## Calculated mean nearest-neighbour distances of crystals of space group Pa-3

The following table gives calculated mean nearest-neighbour distances for 12 crystals of space group Pa-3. The calculations used rVV10 as implemented in VASP 6.6.1. Mean atomic masses in the table follow from the formulas and are not outputs of the calculations.

```
crystal,mean atomic mass (u),mean nearest-neighbour distance (Å)
ZrTe2,115,2.96
PdTe2,121,2.81
WTe2,146,2.79
ReTe2,147,2.75
PdSe2,88,2.53
HfO2,70,2.12
NbO2,42,2.10
TaO2,71,2.09
IrO2,75,2.04
RuO2,44,2.01
Te2C,89,1.93
Se2C,57,1.72
```

Of all entries, the largest mean nearest-neighbour distance belongs to ZrTe2 (2.96 Å) and the smallest mean nearest-neighbour distance to Se2C (1.72 Å). The mean atomic mass and the mean nearest-neighbour distance tend to rise together in this table. Te2C has a higher mean atomic mass than HfO2 (89 u against 70 u), yet its mean nearest-neighbour distance is smaller, at 1.93 Å against 2.12 Å.